We consider 6 crystals of three elements. Their minimum direct gap, refractive index, bulk modulus and static permittivity, given in the table, are results of PBEsol calculations carried out in the unnamed plane-wave code.

```
crystal   structure  minimum direct gap (eV)  long-wavelength refractive index  bulk modulus (GPa)  static relative permittivity
Li4PH        I4_1/a                    1.588                               2.6                  31                         18.00
NbAlO4         C2/m                    3.836                               2.0                 185                         12.89
Si5GeN8         I-4                    3.760                               2.2                 250                          9.89
BaWO4        I4_1/a                    4.750                               1.9                  63                          9.37
Cs4Br3Cl      Im-3m                    4.568                               1.8                  16                          8.99
MgCO3          R-3c                    5.657                               1.7                 111                          6.90
```

The minimum direct gap and the refractive index tend to move in opposite directions: where the minimum direct gap is larger, the refractive index is mostly lower. Consider, as a counterexample, BaWO4 and Cs4Br3Cl. The minimum direct gap is 4.750 eV for BaWO4 and 4.568 eV for Cs4Br3Cl, whereas the refractive index is 1.9 and 1.8, so the refractive index of BaWO4 is higher despite its larger minimum direct gap. Of the crystals in the table, MgCO3 has the largest minimum direct gap, at 5.657 eV, and Li4PH the smallest, at 1.588 eV.